**Band gap and electron affinity computed for films with (001) faces**

Calculations with PBEsol in CP2K 2026.2 gave the band gap and electron affinity of the 11 films with (001) faces listed here.

```
crystal,crystal structure,film,band gap (eV),electron affinity (eV)
Ca3In2As4(001),Pnnm,4.3 Å,0.960,3.409
LuScO3(001),C2/m,17.6 Å,3.699,2.367
Hf3W2O10(001),–,"8 Å, W at the surface",0.174,3.631
PbTe(001),rock salt,9.8 Å,0.649,3.626
Ge(001),diamond,"4.3 Å, H-capped",2.046,3.475
NiWO4(001),P2/c,4.9 Å,0.594,6.037
TiO2(001),P4_2/mnm,5.9 Å,2.728,4.098
Sr2TiO4(001),I4/mmm,18.8 Å,2.004,2.051
NaF(001),rock salt,7.0 Å,5.705,1.012
HfO2(001),I4_1/amd,5.2 Å,4.053,1.932
PbS(001),rock salt,15.0 Å,0.657,3.627
```

Crystals with a larger electron affinity tended to have a smaller band gap. The tendency did not hold for TiO2(001) and Ca3In2As4(001). With a larger electron affinity (4.098 eV against 3.409 eV), TiO2(001) nevertheless had the larger band gap of the two (2.728 eV against 0.960 eV). Of the crystals listed, NiWO4(001) had the largest electron affinity, 6.037 eV, and NaF(001) had the smallest electron affinity, 1.012 eV.